### Volume per atom and formation energy of crystals of space group Cmmm

These 7 crystals of space group Cmmm are listed with their volume per atom and formation energy, which we calculated with SevenNet-l3i5 in SevenNet 0.13.0. The formula alone gives the mean atomic mass. It does not depend on the calculations.

```
crystal     volume per atom (Å³)  mean atomic mass (u)  formation energy (eV/atom)
GeTeO4                    12.060                 44.04                     −1.1275
Zr2HfPb3O9                14.759                 75.10                     −2.4382
TiW5                      16.149                161.18                     −0.0563
MgCdF4                    13.650                 35.45                     −2.8782
BaCaZr2O6                 14.656                 45.59                     −3.1646
PtMoSe4                   22.799                101.15                     −0.2009
LuYMgGe2                  21.949                 86.69                     −0.7571
```

Crystals with a higher mean atomic mass tend to have a larger volume per atom as well, though not in every case. The trend fails for GeTeO4 and MgCdF4. GeTeO4 leads in mean atomic mass, 44.04 u to 35.45 u, and yet its volume per atom of 12.060 Å³ is smaller than the 13.650 Å³ of MgCdF4. Averaged over the 3 crystals that contain oxygen, the volume per atom is 13.825 Å³, against 18.637 Å³ for the rest.